The formation energy and bulk modulus below are computed values. We got them with PBEsol in VASP, for 15 crystals of space group P4/mmm. The mean atomic mass is just the formula, worked out. No calculation needed. One thing to keep in mind. These calculations do not tell us whether every one of these crystals can be made. Some exist only on paper.

```
crystal     formation energy (eV/atom)  bulk modulus (GPa)  mean atomic mass (u)
MgInHC                           0.515                 100                    38
ZrTiN2                          -1.881                 277                    42
AlCdS2F                         -1.238                  99                    45
Mn2GaNiN                        -0.375                 220                    50
Ti2ZnPd                         -0.350                 147                    67
K4HI3                           -1.212                  12                    67
Li3TlTeSe2                      -0.606                  36                    73
ZrWC2                           -0.379                 309                    75
TaNbSi2                         -0.169                 167                    83
VAg3                             0.215                 123                    94
TiRu6Mo                         -0.091                 298                    94
TaWC2                           -0.232                 367                    97
Ga2FeAu                         -0.112                 150                    98
Ba2CaPbO                        -1.429                  43                   108
ZnNiPt2                         -0.307                 223                   129
```

Sort by the formation energy and look at the bulk modulus. It jumps around. No clear relation. Now group them. Crystals that contain carbon: 3 of them, mean formation energy -0.032 eV/atom. All the others: mean formation energy -0.630 eV/atom.